Calculated density of states near the Fermi level and work function of films with (0001) faces

Below are 10 films with (0001) faces with their density of states near the Fermi level and work function. All values come from PW91 calculations run in GPAW. The geometries used here were relaxed with PBEsol in a separate step.

```
crystal        crystal structure                     film  DOS within 0.2 eV of the Fermi level (states/eV per atom)  work function (eV)
Fe3Sn(0001)                    –   8 Å, Sn at the surface                                                       0.70                 4.6
IrRu2(0001)            CdI2 type                   19.7 Å                                                       1.12                 5.2
NbVSi4(0001)                   –   8 Å, Nb at the surface                                                       0.76                 3.7
VSi2(0001)                     –    8 Å, V at the surface                                                       0.65                 4.1
Fe6GeSn(0001)                  –   8 Å, Ge at the surface                                                       0.71                 4.6
Pt2Si3(0001)            P6_3/mmc                   12.0 Å                                                       0.30                 4.3
Sb(0001)                    R-3m                   14.7 Å                                                       0.11                 4.3
TaVSi4(0001)                   –   8 Å, Ta at the surface                                                       0.71                 3.9
FeIrRu(0001)                   –  13 Å, Fe at the surface                                                       1.21                 4.6
Cu(0001)                P6_3/mmc                   10.3 Å                                                       0.32                 4.8
```

FeIrRu(0001) has the highest density of states near the Fermi level, at 1.21 states/eV per atom. Sb(0001) has the lowest, at 0.11 states/eV per atom. The work function varies without a clear pattern when the crystals are ordered by density of states near the Fermi level. The mean density of states near the Fermi level is 0.87 states/eV per atom for the 3 crystals that contain iron and 0.57 states/eV per atom for all others.